### Calculated band gaps for crystals that contain selenium

This table collects calculated band gaps for 10 crystals that contain selenium, obtained with HSE06@PBE in GPAW. The crystal structures had been relaxed with PBEsol before these calculations. The column for mean atomic mass follows from the formula of each crystal and does not depend on the calculations.

| crystal | structure | mean atomic mass (u) | band gap (eV) |
|---|---|---|---|
| Mg2Pb3SeS4 | Imm2 | 88 | 1.14 |
| Pb2SeS | P4/nmm | 131 | 0.56 |
| MgCdSe2 | P-4m2 | 74 | 2.38 |
| Ca4Te3Se | Pm-3m | 78 | 2.47 |
| Zn2SeS | Ima2 | 60 | 2.68 |
| CsRbMgSe2 | P-4m2 | 80 | 2.29 |
| GeSnSeS | Pmc2_1 | 76 | 1.09 |
| LiInSe2 | Pna2_1 | 70 | 2.55 |
| Nb2Pd3Se8 | Pbam | 87 | 0.95 |
| Ge3Sn3Te3SeS2 | Cm | 92 | 0.28 |

Crystals with a larger band gap mostly have a lower mean atomic mass. CsRbMgSe2 and GeSnSeS break the pattern. The band gap is 2.29 eV for CsRbMgSe2 and 1.09 eV for GeSnSeS, yet the mean atomic mass of CsRbMgSe2, 80 u, is higher than the 76 u of GeSnSeS. The 5 crystals that contain sulfur have a mean band gap of 1.15 eV, while the others have one of 2.13 eV.